Minimum direct gap, formation energy and mean nearest-neighbour distance of crystals that contain aluminium

The following table summarizes the minimum direct gap, formation energy and mean nearest-neighbour distance of 14 crystals that contain aluminium, as calculated with VASP 6.6.1 at the r2SCAN level.

```
crystal,structure,minimum direct gap (eV),formation energy (eV/atom),mean nearest-neighbour distance (Å)
LiAlO2,R-3m,7.6,-3.037,1.955
ZnAl2O4,spinel,4.8,-2.951,1.917
LaTa2AlO8,C2,4.0,-3.228,1.923
Al3GaH12,R-3m,3.8,0.017,1.713
Zn2AlGa3O8,R-3m,3.6,-2.262,1.948
Sc3AlCd2O8,R-3m,3.1,-3.014,2.037
CaTiAl2O6,R32,2.5,-3.196,1.891
YAl2GaN4,C2/m,2.4,-1.138,2.051
AlN,WC type,2.3,-0.808,2.067
Al3InAsP3,Cm,2.1,-0.620,2.394
Al5SbAs2P2,Imm2,1.3,-0.563,2.447
ScAlGa2N4,Cmmm,1.0,-0.990,2.082
AlTlH4,I4/mcm,0.3,0.069,1.892
AlIn6Sb7,R3m,0.2,-0.236,2.800
```

A larger minimum direct gap is generally accompanied by a lower formation energy, although the trend is not strict. An exception is found for Al3GaH12 and ScAlGa2N4. The minimum direct gap of Al3GaH12 is larger (3.8 eV against 1.0 eV), yet its formation energy is higher (0.017 eV/atom against −0.990 eV/atom). Likewise, ZnAl2O4 has a larger minimum direct gap than CaTiAl2O6 (4.8 eV and 2.5 eV, respectively), yet the formation energy of ZnAl2O4 is higher (−2.951 eV/atom compared with −3.196 eV/atom).